**Results for point defects in crystals that contain scandium: outward shift of the neighbours, defect formation energy and maximum shift of a host atom**

This table holds calculated values of the outward shift of the neighbours, defect formation energy and maximum shift of a host atom for 8 point defects in crystals that contain scandium, obtained with MACE-MPA-0 in MACE 0.3.16.

```
crystal    crystal structure                                               defect  mean outward shift of neighbours (Å)  defect formation energy (eV)  max. shift of a host atom (Å)
ScAl2InN4               P3m1           Al vacancy (site 2 of 2), cell of 31 atoms                                  0.34                          7.84                            0.4
ScGaN2                  Pmmn                   N-on-Ga antisite, cell of 32 atoms                                  0.05                          4.66                            0.4
ScTaPb2O6               Amm2                         Pb vacancy, cell of 29 atoms                                  0.23                          2.84                            0.3
ScAlO3                   R3c                         Al vacancy, cell of 39 atoms                                  0.16                         11.54                            0.3
ScRuP                  P-62m  P vacancy (next to 3 Ru and 6 Sc), cell of 26 atoms                                 −0.02                          3.87                            0.1
ScInO3              P6_3/mmc                  In-on-Sc antisite, cell of 30 atoms                                  0.06                          5.04                            0.1
ScAlIn2O6                 R3    Sc-on-In antisite (site 1 of 2), cell of 40 atoms                                 −0.05                         −4.88                            0.1
ScAu3               P6_3/mmc                  Au-on-Sc antisite, cell of 24 atoms                                  0.02                         −0.07                            0.1
```

Where the outward shift of the neighbours is larger, the maximum shift of a host atom is mostly larger too. Compared with the N-on-Ga antisite in ScGaN2, the Pb vacancy in ScTaPb2O6 has a larger outward shift of the neighbours, 0.23 Å against 0.05 Å, but a maximum shift of a host atom that is smaller, 0.3 Å against 0.4 Å. The outward shift of the neighbours is largest for the Al vacancy in ScAl2InN4, at 0.34 Å, and smallest for the Sc-on-In antisite in ScAlIn2O6, at −0.05 Å.